SevenNet-l3i5 calculations performed in SevenNet 0.13.0 provide the maximum zone-centre phonon frequency without LO shift, elastic constant C13 and density of the 7 crystals of space group P-3m1 collected here. Of the quantities in the table, the mean atomic mass alone is fixed by the formula and is not a calculated result.

```
crystal     mean atomic mass (u)  max. phonon at Γ, no LO shift (cm⁻¹)  C13 (GPa)  density (g/cm³)
Pt2Si3                      94.9                                   314     116.71            9.880
K3Ta2NbO9                   47.7                                   847     125.18            6.014
ZnCu2O3                     40.1                                   442     127.48            6.841
Rb3Ta2NbO9                  57.0                                   797     117.12            6.967
Zn2Fe3Au                    82.5                                   209      78.55            9.982
Cs3Ta2NbO9                  66.5                                   699     108.59            7.706
ZrHfIn2Si2                  92.6                                   220      79.55            7.602
```

The elastic constant C13 ranges from 78.55 GPa for Zn2Fe3Au to 127.48 GPa for ZnCu2O3. Elastic constant C13 and density are negatively correlated in this set: crystals whose elastic constant C13 is higher mostly have a lower density. Pt2Si3 and ZrHfIn2Si2 run counter to this tendency. With 116.71 GPa, Pt2Si3 has a higher elastic constant C13 than ZrHfIn2Si2 with 79.55 GPa, but a higher density: 9.880 g/cm³ compared with 7.602 g/cm³. A similar elastic constant C13 does not imply a similar density: Pt2Si3 and Rb3Ta2NbO9 agree closely in elastic constant C13 (116.71 GPa and 117.12 GPa), yet their densities are 9.880 g/cm³ and 6.967 g/cm³.